For 8 crystals that contain rhodium, we calculated the maximum zone-centre phonon frequency without LO shift and density with PET-OMat-S in UPET 0.3.1, and the results are collected below.

| crystal | structure | max. phonon at Γ, no LO shift (cm⁻¹) | density (g/cm³) |
|---|---|---|---|
| Li4TaRh3O8 | R-3m | 563 | 6.7 |
| Fe4Rh | R-3m | 244 | 9.3 |
| Al5RhW2 | P4/mmm | 357 | 8.3 |
| Al2RhIr | P3m1 | 349 | 9.8 |
| AlFePtRh | Pmmm | 276 | 11.3 |
| NiCuRhRu | F-43m | 215 | 10.5 |
| RhPb | NiAs type | 162 | 12.1 |
| LaSmNi2Rh2 | Imm2 | 236 | 9.7 |

RhPb has the highest density in the table, at 12.1 g/cm³, while Li4TaRh3O8 has the lowest density, at 6.7 g/cm³. A higher maximum zone-centre phonon frequency without LO shift tends to go with a lower density, although not in every case. One exception is Al2RhIr against Fe4Rh: Al2RhIr has the higher maximum zone-centre phonon frequency without LO shift (349 cm⁻¹ against 244 cm⁻¹), yet its density is higher, at 9.8 g/cm³ compared with 9.3 g/cm³. The same happens with AlFePtRh and LaSmNi2Rh2: AlFePtRh has the higher maximum zone-centre phonon frequency without LO shift (276 cm⁻¹ vs 236 cm⁻¹), while its density (11.3 g/cm³) is higher than that of LaSmNi2Rh2 (9.7 g/cm³).